Calculated distance to the site's neighbours and density of states near the Fermi level for point defects in crystals that contain tungsten

The 18 point defects in crystals that contain tungsten in the table below are compared by their distance to the site's neighbours and density of states near the Fermi level. Every entry is a calculated value, obtained with r2SCAN as implemented in the unnamed code.

```
crystal    crystal structure                            defect  mean distance to neighbours (Å)  DOS within 0.4 eV of the Fermi level (states/eV per atom)
TiW7                    Cmmm                          3.57% Ta                           2.7556                                                        0.5
V3Al2WC2                P3m1        Nb-doped, cell of 32 atoms                           2.1317                                                        0.5
NbWMo                   P3m1        Pb-doped, cell of 27 atoms                           2.8462                                                        0.5
W2B                   I4/mcm        Zr-doped, cell of 24 atoms                           2.8100                                                        0.5
W4MoN5                  Amm2                          12.5% Zr                           2.2323                                                        0.5
W3Mo2                 I4/mmm        Ti-doped, cell of 25 atoms                           2.7432                                                        0.4
WN                   WC type        Rh-doped, cell of 36 atoms                           2.3572                                                        0.4
W                      Pm-3n        Mo-doped, cell of 32 atoms                           2.8254                                                        0.4
TaWS4                      –  V-doped, sheet, cell of 36 atoms                           2.3713                                                        0.4
Ti3WC4                  R-3m        Ta-doped, cell of 32 atoms                           2.1835                                                        0.3
WB2                 P6_3/mmc                          3.12% Ga                           1.9134                                                        0.3
CrAl10W                 P312        Zn-doped, cell of 36 atoms                           2.7651                                                        0.2
TiAl6W                P4/mmm        Fe-doped, cell of 32 atoms                           2.7582                                                        0.2
WSiGe                     Cm        Bi-doped, cell of 36 atoms                           2.8019                                                        0.2
Al5W                  P6_322        In-doped, cell of 36 atoms                           2.8350                                                        0.2
WSi2                  I4/mmm        Pt-doped, cell of 48 atoms                           2.6479                                                        0.1
HfWO5                     Pm        Cl-doped, cell of 28 atoms                           2.5413                                                        0.1
Hf2WMoO10                 Cm        Nb-doped, cell of 28 atoms                           2.0112                                                        0.1
```

In this table, the distance to the site's neighbours and the density of states near the Fermi level show no clear relation to each other.